Calculated values of substitution energy, distance to the site's neighbours and change in volume per atom for gallium-doped crystals that contain carbon

For 9 gallium-doped crystals that contain carbon, I calculated the substitution energy, distance to the site's neighbours and change in volume per atom with PET-OMAD-S as implemented in UPET 0.3.1. The results are collected in the following table.

```
crystal     crystal structure                      defect  substitution energy (eV)  mean distance to neighbours (Å)  change in volume (%)
SiC                    P6_3mc  Ga-doped, cell of 32 atoms                       2.3                             1.99                  1.16
HfSiC2                    R3m  Ga-doped, cell of 48 atoms                       1.4                             2.11                  0.64
Si8GeC7                    Pm  Ga-doped, cell of 32 atoms                       0.8                             2.05                  1.03
Si6GeC3                    Cm  Ga-doped, cell of 30 atoms                       0.7                             2.30                  4.95
Si5Ge3C2                  R3m  Ga-doped, cell of 30 atoms                       0.2                             2.35                 -0.22
Si4Ge3C                 P-43m  Ga-doped, cell of 32 atoms                       0.1                             2.11                  0.48
Si3Ge2SnC2                R3m  Ga-doped, cell of 32 atoms                      -0.5                             2.07                 -2.03
Si3Ge3C2                 P3m1  Ga-doped, cell of 32 atoms                      -0.5                             2.13                  0.58
CdNi3C                  Pm-3m  Ga-doped, cell of 40 atoms                      -0.7                             2.59                 -0.74
```

In general, the substitution energy is higher where the change in volume per atom is larger, though not in every case. For Ga-doped Si6GeC3 and Ga-doped HfSiC2, the trend is reversed: Ga-doped Si6GeC3 has the larger change in volume per atom of the two (4.95 % and 0.64 %), but the substitution energy of Ga-doped Si6GeC3 (0.7 eV) is lower than that of Ga-doped HfSiC2 (1.4 eV). Separating the 6 crystals that contain germanium from the rest gives mean substitution energies of 0.1 eV and 1.0 eV, respectively. The substitution energy ranges from -0.7 eV for Ga-doped CdNi3C to 2.3 eV for Ga-doped SiC.

I treat all defects as neutral, and the reference for exchanged atoms is the pure elements.